In this example, GPAW and PBE were used to calculate the change in volume per atom and distance to the site's neighbours for 17 point defects in crystals that contain zinc, and the results are collected in the table below.

```
crystal       crystal structure                                                             defect  change in volume (%)  mean distance to neighbours (Å)
ZnCdTe2                     R3m                                         Sb-doped, cell of 28 atoms                   3.8                           3.0408
Zn4Hg4SeS7                 P3m1                                                           14.3% Bi                   4.3                           2.9341
Zn2Al5                     C2/m                                                             10% Ge                   1.2                           2.8746
MgZn5S6                    P3m1                                          I-doped, cell of 36 atoms                   3.9                           2.8623
ZnTe                   wurtzite                     25% Ga, +1% biaxial strain in the (0001) plane                   3.0                           2.7914
MgZnSe2                   P-4m2                                         In-doped, cell of 32 atoms                   2.1                           2.7226
LaZn2AlAs                P4/nmm                                                             25% Cd                   3.9                           2.6900
Ca2ZnGe3H2                   Pm                                         Rb-doped, cell of 32 atoms                   3.9                           2.6613
Zn2HgSeS2                  P3m1                                         Au-doped, cell of 36 atoms                  -1.5                           2.5702
MgZn2Cd3S6                 P3m1                                         In-doped, cell of 36 atoms                   0.9                           2.5535
CaZn2As2                  P-3m1                                         Al-doped, cell of 30 atoms                   1.0                           2.5198
ZnCd2S3                    P3m1                                                            5.56% P                   0.0                           2.5068
Zn2CdSe3                   P3m1                                                           12.5% Al                   2.0                           2.4889
ZnAl2Se4                   Ama2                                                           12.5% As                   1.2                           2.4825
Mg2ZnSi2GeP6                 Cm                                                            16.7% S                   0.3                           2.4105
Zn2PBr                      R3m  S-doped, +1% biaxial strain in the (0001) plane, cell of 28 atoms                  -0.2                           2.3848
MgZnSn2O6                    R3                                         Al-doped, cell of 40 atoms                  -0.4                           1.9476
```

A quick scan shows that the change in volume per atom ranges from -1.5 % for Au-doped Zn2HgSeS2 up to 4.3 % for Zn4Hg4SeS7 with 14.3% Bi. One trend stands out: when the distance to the site's neighbours is larger, the change in volume per atom is in most cases larger too. Looking closely, Zn2Al5 with 10% Ge and Rb-doped Ca2ZnGe3H2 do not fit the pattern. The distance to the site's neighbours is 2.8746 Å for Zn2Al5 with 10% Ge and 2.6613 Å for Rb-doped Ca2ZnGe3H2, while the change in volume per atom is 1.2 % for Zn2Al5 with 10% Ge and 3.9 % for Rb-doped Ca2ZnGe3H2, so the change in volume per atom of Zn2Al5 with 10% Ge is smaller. Look at Au-doped Zn2HgSeS2 next to In-doped MgZn2Cd3S6. Both have about the same distance to the site's neighbours (2.5702 Å against 2.5535 Å), but the change in volume per atom is -1.5 % for Au-doped Zn2HgSeS2 and 0.9 % for In-doped MgZn2Cd3S6.